### Calculated formation energy and shear modulus for crystals of space group C2/m that contain tungsten

The table below lists 11 crystals of space group C2/m that contain tungsten with their formation energy and shear modulus. All of these values come from PBEsol calculations run in the unnamed code.

| crystal | formation energy (eV/atom) | shear modulus (GPa) |
|---|---|---|
| Ta2WC3 | -0.40 | 226 |
| W2MoSi6 | -0.50 | 196 |
| W3Si4Ge2 | -0.29 | 182 |
| VW2Si6 | -0.49 | 174 |
| TaW6 | -0.06 | 147 |
| NbW4Mo | -0.06 | 143 |
| Nb3WO8 | -2.42 | 112 |
| Zr2Nb2ReW | -0.17 | 70 |
| Zr2V2ReW | -0.24 | 65 |
| BaW2O6 | -2.42 | 42 |
| W2S3O3 | -1.10 | 31 |

The shear modulus and the formation energy seem unrelated for these crystals, at least in any way the table makes clear. Averaged over the 3 crystals that contain oxygen, the shear modulus is 62 GPa. Over the remaining crystals it is 150 GPa. If you scan the shear modulus column, the top value belongs to Ta2WC3 with 226 GPa and the bottom value to W2S3O3 with 31 GPa.